**Table of density, mean nearest-neighbour distance and formation energy for crystals that contain molybdenum**

For 11 crystals that contain molybdenum, density, mean nearest-neighbour distance and formation energy were calculated with PBEsol using GPAW. The results are listed below. The mean atomic mass needs no calculation. It is fixed by the formula.

| crystal | structure | density (g/cm³) | mean atomic mass (u) | mean nearest-neighbour distance (Å) | formation energy (eV/atom) |
|---|---|---|---|---|---|
| VMoO5 | I4mm | 3.3 | 32 | 1.8080 | -2.005 |
| WMoS6 | P4mm | 3.4 | 59 | 2.2061 | -0.070 |
| CaCdMo2O8 | I-4 | 5.2 | 39 | 1.8766 | -2.176 |
| VMoB4 | P-6m2 | 6.1 | 32 | 1.8969 | -0.576 |
| RbMo3Te3 | P6_3/m | 6.6 | 108 | 2.8567 | -0.493 |
| CoMoSi | half-Heusler | 7.3 | 61 | 2.3802 | -0.252 |
| TiMoN2 | R-3m | 7.5 | 43 | 2.1035 | -1.124 |
| Al5Ru3Mo3 | Cm | 7.6 | 66 | 2.5927 | -0.187 |
| CrMoC2 | R-3m | 7.7 | 43 | 2.0825 | 0.077 |
| CaMoPb2O6 | Fm-3m | 7.7 | 65 | 2.1377 | -1.837 |
| W3MoC4 | Imm2 | 14.1 | 87 | 2.1850 | -0.242 |

In most pairs of crystals, the one with the larger mean nearest-neighbour distance also has the higher mean atomic mass. The tendency does not hold for WMoS6 and CaMoPb2O6. With mean nearest-neighbour distance values of 2.2061 Å and 2.1377 Å, the mean atomic mass of WMoS6 is lower: 59 u against 65 u.